## Crystals of four elements, calculated volume per atom and density

For 14 crystals of four elements, volume per atom and density were calculated with PET-MAD-S 1.6 using UPET 0.3.1. The results are tabulated below. The mean atomic mass is not a calculated result but follows from the formula.

<table>
<tr><th>crystal</th><th>mean atomic mass (u)</th><th>volume per atom (Å³)</th><th>density (g/cm³)</th></tr>
<tr><td>HgPbSeS (R3m)</td><td>130</td><td>25.15</td><td>8.56</td></tr>
<tr><td>La2AlRuO6 (P4/mmm)</td><td>50</td><td>11.55</td><td>7.21</td></tr>
<tr><td>Hg3Pb3Te4Se2 (P3m1)</td><td>158</td><td>38.91</td><td>6.73</td></tr>
<tr><td>Al3CoNiCu (Amm2)</td><td>44</td><td>11.96</td><td>6.07</td></tr>
<tr><td>AlIn3Sb2N2 (Cmm2)</td><td>80</td><td>22.00</td><td>6.07</td></tr>
<tr><td>MgHgTeSe (Pmm2)</td><td>108</td><td>31.21</td><td>5.74</td></tr>
<tr><td>Be2Cd4Te5Se (Pmm2)</td><td>99</td><td>29.56</td><td>5.55</td></tr>
<tr><td>MgCdHg2S4 (Pmm2)</td><td>83</td><td>25.05</td><td>5.52</td></tr>
<tr><td>Zn2InCuSe4 (I-42m)</td><td>78</td><td>23.65</td><td>5.49</td></tr>
<tr><td>ZrSi2Ge2C (P3m1)</td><td>51</td><td>16.69</td><td>5.05</td></tr>
<tr><td>Ca2FeMoO6 (P2_1/c)</td><td>33</td><td>10.84</td><td>5.02</td></tr>
<tr><td>SrSnB2O6 (R-3)</td><td>32</td><td>11.90</td><td>4.52</td></tr>
<tr><td>MgZn3CdS5 (R3m)</td><td>49</td><td>21.29</td><td>3.85</td></tr>
<tr><td>HfTiSi2S8 (I-4m2)</td><td>45</td><td>20.31</td><td>3.67</td></tr>
</table>

The volume per atom and the mean atomic mass largely follow each other: a larger volume per atom usually comes with a higher mean atomic mass. Against this tendency, Al3CoNiCu has a larger volume per atom than La2AlRuO6 (11.96 Å³ against 11.55 Å³) and still a lower mean atomic mass (44 u against 50 u). The 3 crystals that contain tellurium have a mean volume per atom of 33.23 Å³, the others one of 18.22 Å³.